# Comparison of films with (0001) faces that contain iron by density of states near the Fermi level, maximum atomic spin moment, work function and surface energy

The table lists density of states near the Fermi level, maximum atomic spin moment, work function and surface energy for 7 films with (0001) faces that contain iron, calculated with PBEsol in GPAW 26.7.0.

```
crystal,crystal structure,film,DOS within 0.2 eV of the Fermi level (states/eV per atom),max. spin moment of an atom (μB),work function (eV),surface energy (J/m²)
Fe3Ni2(0001),R-3m,12.1 Å,1.258,3.0,3.916,2.604
MnFe2(0001),P-3m1,4.8 Å,1.025,2.6,4.342,2.908
Fe3Sn(0001),P6_3/mmc,8.5 Å,0.744,2.3,4.646,1.688
Fe3Ge(0001),P6_3/mmc,8.3 Å,0.800,2.2,4.772,1.884
LiFe6Ge4(0001),R-3m,12.8 Å,0.741,1.9,4.886,1.730
GaFe3(0001),P6_3/mmc,8.2 Å,0.850,2.4,4.974,2.147
FeCo2(0001),P-3m1,18.2 Å,1.254,2.3,5.223,2.618
```

Crystals with a larger maximum atomic spin moment tend to have a higher density of states near the Fermi level as well. Compare GaFe3(0001) with FeCo2(0001): the maximum atomic spin moment of GaFe3(0001) is larger at 2.4 μB (against 2.3 μB), but its density of states near the Fermi level of 0.850 states/eV per atom is lower than the 1.254 states/eV per atom of FeCo2(0001). The maximum atomic spin moment is largest for Fe3Ni2(0001), at 3.0 μB, and smallest for LiFe6Ge4(0001), at 1.9 μB.